# Crystals that contain gallium compared by band gaps

Below are PBEsol values of band gaps for 10 crystals that contain gallium, obtained with GPAW. The calculations use structures previously relaxed with rVV10. The column of mean atomic mass follows directly from each formula.

```
crystal         structure  mean atomic mass (u)  band gap (eV)
AlGaBN3              Amm2                    25           2.04
ScGaGe2Te5           P3m1                   100           0.00
GaInGe2Se5           P3m1                    81           0.00
GaInBN3              Amm2                    40           0.46
ScGaGe2Se5           P3m1                    73           0.00
Sc2GaInGe4Te10       P3m1                   102           0.00
Ga2InN3              Fmm2                    49           0.00
AlGa2N3              Fmm2                    35           1.00
GaGe2BiSe5           P3m1                    91           0.15
TiGaCl6                R3                    41           0.30
```

Where the band gap is larger, the mean atomic mass is usually lower. GaGe2BiSe5 and Ga2InN3 run against this trend. The band gap of GaGe2BiSe5 is larger (0.15 eV against 0.00 eV), but its mean atomic mass is higher (91 u against 49 u). Crystals that contain nitrogen (4 in total) average 0.88 eV in band gap, the others 0.07 eV.

Such calculations do not show whether all of these crystals can be made, and some exist only on paper.